Calculated distance to the site's neighbours, maximum gap near the Fermi level, change in volume per atom and substitution energy for antimony-doped crystals

Here you will find 20 antimony-doped crystals together with their distance to the site's neighbours, maximum gap near the Fermi level, change in volume per atom and substitution energy. Every value comes from an r2SCAN+D3(BJ) calculation run in the unnamed code.

```json
[
  {"crystal": "Zn2PN3", "crystal structure": "Cmc2_1", "defect": "Sb-doped, cell of 36 atoms", "mean distance to neighbours (Å)": 2.302, "max. gap near the Fermi level (eV)": 1.791, "change in volume (%)": 6.688, "substitution energy (eV)": 6.09},
  {"crystal": "Cd2SiGeO6", "crystal structure": "R3", "defect": "Sb-doped, cell of 40 atoms", "mean distance to neighbours (Å)": 2.004, "max. gap near the Fermi level (eV)": 2.266, "change in volume (%)": 4.486, "substitution energy (eV)": 5.22},
  {"crystal": "MoSeS", "crystal structure": "P-6m2", "defect": "Sb-doped, cell of 24 atoms", "mean distance to neighbours (Å)": 2.548, "max. gap near the Fermi level (eV)": 0.358, "change in volume (%)": 3.950, "substitution energy (eV)": 4.89},
  {"crystal": "HfSe2", "crystal structure": "CdI2 type", "defect": "Sb-doped, cell of 27 atoms", "mean distance to neighbours (Å)": 2.738, "max. gap near the Fermi level (eV)": 0.847, "change in volume (%)": 0.897, "substitution energy (eV)": 4.48},
  {"crystal": "HfS3", "crystal structure": "P2_1/m", "defect": "Sb-doped, cell of 32 atoms", "mean distance to neighbours (Å)": 2.870, "max. gap near the Fermi level (eV)": 0.288, "change in volume (%)": 2.185, "substitution energy (eV)": 4.00},
  {"crystal": "TiSnSe2S2", "crystal structure": "P3m1", "defect": "Sb-doped, cell of 24 atoms", "mean distance to neighbours (Å)": 2.638, "max. gap near the Fermi level (eV)": 0.323, "change in volume (%)": 3.074, "substitution energy (eV)": 3.46},
  {"crystal": "KNaSe", "crystal structure": "half-Heusler", "defect": "Sb-doped, cell of 24 atoms", "mean distance to neighbours (Å)": 3.292, "max. gap near the Fermi level (eV)": 1.462, "change in volume (%)": 3.362, "substitution energy (eV)": 3.28},
  {"crystal": "Al3Ga5Se4S4", "crystal structure": "P3m1", "defect": "Sb-doped, cell of 48 atoms", "mean distance to neighbours (Å)": 2.573, "max. gap near the Fermi level (eV)": 0.587, "change in volume (%)": 1.451, "substitution energy (eV)": 3.16},
  {"crystal": "GaS", "crystal structure": "R-3m", "defect": "Sb-doped, cell of 52 atoms", "mean distance to neighbours (Å)": 2.555, "max. gap near the Fermi level (eV)": 1.680, "change in volume (%)": 1.254, "substitution energy (eV)": 2.77},
  {"crystal": "SiS2", "crystal structure": "P2_1/c", "defect": "Sb-doped, cell of 36 atoms", "mean distance to neighbours (Å)": 2.481, "max. gap near the Fermi level (eV)": 1.732, "change in volume (%)": 3.119, "substitution energy (eV)": 2.67},
  {"crystal": "MoS2", "crystal structure": "R3m", "defect": "Sb-doped, cell of 48 atoms", "mean distance to neighbours (Å)": 2.720, "max. gap near the Fermi level (eV)": 0.867, "change in volume (%)": 0.491, "substitution energy (eV)": 2.55},
  {"crystal": "In2SeS", "crystal structure": "R3m", "defect": "Sb-doped, cell of 32 atoms", "mean distance to neighbours (Å)": 2.737, "max. gap near the Fermi level (eV)": 0.550, "change in volume (%)": 1.976, "substitution energy (eV)": 2.40},
  {"crystal": "W2Se3S", "crystal structure": "P3m1", "defect": "Sb-doped, cell of 24 atoms", "mean distance to neighbours (Å)": 2.743, "max. gap near the Fermi level (eV)": 0.866, "change in volume (%)": 1.198, "substitution energy (eV)": 2.27},
  {"crystal": "CuCSN", "crystal structure": "R3m", "defect": "Sb-doped, cell of 32 atoms", "mean distance to neighbours (Å)": 2.081, "max. gap near the Fermi level (eV)": 1.696, "change in volume (%)": 3.650, "substitution energy (eV)": 2.04},
  {"crystal": "Sn4Se7S", "crystal structure": "P3m1", "defect": "Sb-doped, cell of 36 atoms", "mean distance to neighbours (Å)": 2.900, "max. gap near the Fermi level (eV)": 0.232, "change in volume (%)": -0.499, "substitution energy (eV)": 1.92},
  {"crystal": "GeBiTe3", "crystal structure": "P-31m", "defect": "Sb-doped, cell of 30 atoms", "mean distance to neighbours (Å)": 3.109, "max. gap near the Fermi level (eV)": 0.653, "change in volume (%)": -0.539, "substitution energy (eV)": 0.44},
  {"crystal": "Bi2Te2S", "crystal structure": "R-3m", "defect": "Sb-doped, cell of 35 atoms", "mean distance to neighbours (Å)": 2.990, "max. gap near the Fermi level (eV)": 0.587, "change in volume (%)": -0.425, "substitution energy (eV)": 0.38},
  {"crystal": "BiS2", "crystal structure": "C2/m", "defect": "Sb-doped, cell of 36 atoms", "mean distance to neighbours (Å)": 2.710, "max. gap near the Fermi level (eV)": 1.325, "change in volume (%)": -0.112, "substitution energy (eV)": 0.36},
  {"crystal": "Se", "crystal structure": "P3_121", "defect": "Sb-doped, cell of 27 atoms", "mean distance to neighbours (Å)": 2.624, "max. gap near the Fermi level (eV)": 0.363, "change in volume (%)": -1.745, "substitution energy (eV)": 0.25},
  {"crystal": "MgRhF6", "crystal structure": "R-3", "defect": "Sb-doped, cell of 32 atoms", "mean distance to neighbours (Å)": 1.888, "max. gap near the Fermi level (eV)": 2.136, "change in volume (%)": 1.052, "substitution energy (eV)": -4.73}
]
```

Looking at substitution energy and change in volume per atom side by side, most crystals with a higher substitution energy also show a larger change in volume per atom. One exception is Sb-doped HfSe2. Its substitution energy is higher than that of Sb-doped CuCSN (4.48 eV against 2.04 eV), yet its change in volume per atom is smaller (0.897 % against 3.650 %). A further case is Sb-doped Sn4Se7S compared with Sb-doped MgRhF6. Here Sb-doped Sn4Se7S has the higher substitution energy, 1.92 eV against −4.73 eV, and still its change in volume per atom (−0.499 %) is smaller than that of Sb-doped MgRhF6 (1.052 %). Of all entries, Sb-doped MgRhF6 has the lowest substitution energy and Sb-doped Zn2PN3 the highest, at −4.73 eV and 6.09 eV respectively. Defect energies are given for neutral defects, with atoms exchanged with the pure elements.